Band gap and formation energy of crystals of space group R3 that contain sulfur

The table below gives the band gap and formation energy for 11 crystals of space group R3 that contain sulfur. All numbers come from PBE calculations run in CP2K 2026.2.

| crystal | band gap (eV) | formation energy (eV/atom) |
|---|---|---|
| GaIn2BiS6 | 1.087 | −0.4639 |
| Pd4Te7S | 0.000 | −0.2722 |
| Ca2ZrHfS6 | 1.639 | −1.7667 |
| ScAlGaInS6 | 1.576 | −1.0215 |
| Mg2ZrTiS6 | 1.110 | −1.3828 |
| Sc3AlGa4S12 | 1.256 | −1.0530 |
| Na2Nb2S3O3 | 1.093 | −1.5621 |
| Li2TaVS6 | 0.508 | −0.8971 |
| LuAlGa2S6 | 1.071 | −1.0189 |
| Sc2GaInS6 | 0.902 | −1.1518 |
| Mg2ZrHfS6 | 1.711 | −1.4896 |

- The band gap ranges from 0.000 eV for Pd4Te7S to 1.711 eV for Mg2ZrHfS6.
- Most crystals with a higher formation energy show a smaller band gap. This does not have to hold for every pair.
- Comparing ScAlGaInS6 and Na2Nb2S3O3 shows an exception. The formation energy is higher for ScAlGaInS6 (−1.0215 eV/atom) than for Na2Nb2S3O3 (−1.5621 eV/atom). The band gap, however, is larger for ScAlGaInS6 (1.576 eV) than for Na2Nb2S3O3 (1.093 eV).
- I split the table into two groups. The 3 crystals that contain zirconium have a mean band gap of 1.487 eV. For the rest, the mean is 0.937 eV.

The band gaps here come from PBE. Such band gaps are usually smaller than the measured ones.